## Crystals of space group P4/mmm, calculated net spin moment per atom, degree of spin polarisation near the Fermi level and density of states near the Fermi level

For 13 crystals of space group P4/mmm, the net spin moment per atom, degree of spin polarisation near the Fermi level and density of states near the Fermi level were calculated with PBEsol in FLEUR and are given in the table. The crystal structures were relaxed beforehand with LDA.

```
crystal    net moment per atom (μB)  degree of spin polarisation (%)  DOS within 0.2 eV of the Fermi level (states/eV per atom)
CoNiC2                         0.22                             23.7                                                      0.689
Fe2CoNi                        1.34                             36.7                                                      1.409
NaMn6ZnN2                      0.96                             25.2                                                      0.823
MnZn2Ni                        0.67                             36.4                                                      0.607
Mn6ZnAuN2                      0.98                             10.5                                                      0.747
MnAl2Ni                        0.50                             28.1                                                      0.439
SrFeSO2                        0.71                             41.4                                                      0.332
FeCo2Ni                        1.55                             40.4                                                      0.968
FeNiPt2                        1.16                             53.3                                                      0.846
Mn6ZnAgN2                      0.97                             21.4                                                      0.805
Mn6ZnCuN2                      0.74                             10.1                                                      0.969
MnNiAg2                        1.06                             35.9                                                      0.552
MnFe2Ni3                       1.14                              7.8                                                      1.047
```

As a rule, a higher density of states near the Fermi level goes with a larger net spin moment per atom, though not in every case. The tendency fails for Mn6ZnCuN2 and MnNiAg2. Although Mn6ZnCuN2 has the higher density of states near the Fermi level (0.969 states/eV per atom against 0.552 states/eV per atom), its net spin moment per atom is smaller (0.74 μB against 1.06 μB). FeCo2Ni (density of states near the Fermi level 0.968 states/eV per atom) and Mn6ZnCuN2 (density of states near the Fermi level 0.969 states/eV per atom) are close in density of states near the Fermi level but differ clearly in net spin moment per atom, 1.55 μB against 0.74 μB. Mean density of states near the Fermi level: 1.022 states/eV per atom for the 3 crystals that contain cobalt, 0.717 states/eV per atom for the rest. Going down the group, each step lowers the density of states near the Fermi level: Mn6ZnCuN2 0.969 states/eV per atom, Mn6ZnAgN2 0.805 states/eV per atom, Mn6ZnAuN2 0.747 states/eV per atom.